Calculations with PBEsol in GPAW were carried out for 6 crystals that contain titanium. The table lists the resulting minimum direct gaps. The mean atomic mass column was taken from the formula, not from the calculations.

| crystal | mean atomic mass (u) | minimum direct gap (eV) |
|---|---|---|
| ZrTiPb2O6 (I4/m) | 65 | 2.21 |
| ZrTi2Pb3O9 (P4mm) | 64 | 2.00 |
| CsLaTi2O6 (P4/mmm) | 46 | 1.71 |
| ZrTiO4 (I-4m2) | 34 | 2.54 |
| Ti3GeO8 (Immm) | 29 | 1.38 |
| TiSiO4 (P2_1) | 23 | 3.96 |

The minimum direct gap did not follow the mean atomic mass in any evident way. The minimum direct gap ranged from 1.38 eV for Ti3GeO8 to 3.96 eV for TiSiO4.